### Crystals that contain rhodium: transverse speed of sound, density and elastic constant C11

The table lists the transverse speed of sound, density and elastic constant C11 of 12 crystals that contain rhodium, calculated with SevenNet-l3i5 in SevenNet.

| crystal | structure | transverse speed of sound (km/s) | density (g/cm³) | C11 (GPa) |
|---|---|---|---|---|
| Co2RhRu | P3m1 | 2.8 | 10.481 | 342 |
| ZrRh3B2 | P6/mmm | 2.7 | 9.070 | 320 |
| Cu2PtRh | R3m | 2.2 | 12.908 | 316 |
| TiRh7 | Fm-3m | 2.8 | 11.162 | 316 |
| NbNi2Rh | P4/mmm | 2.5 | 9.660 | 309 |
| CuRh | WC type | 2.4 | 10.390 | 306 |
| Al3NiRhRu | P4mm | 2.8 | 7.204 | 278 |
| FeRhSi | P-62m | 2.5 | 7.618 | 253 |
| FeRhGe | P-62m | 2.2 | 8.861 | 242 |
| Zr3Al3PdRh2 | P-62m | 1.8 | 6.988 | 192 |
| Al7Co4Rh3 | P3m1 | 2.7 | 6.262 | 191 |
| Al3CuRh | P-3m1 | 2.7 | 5.317 | 175 |

- On the whole, the density is higher where the elastic constant C11 is higher.
- Compare Co2RhRu with Cu2PtRh. The elastic constant C11 of Co2RhRu is higher (342 GPa against 316 GPa), while its density is lower (10.481 g/cm³ against 12.908 g/cm³).
- Although ZrRh3B2 and Cu2PtRh match closely in elastic constant C11, at 320 GPa and 316 GPa, their density is clearly different, 9.070 g/cm³ against 12.908 g/cm³.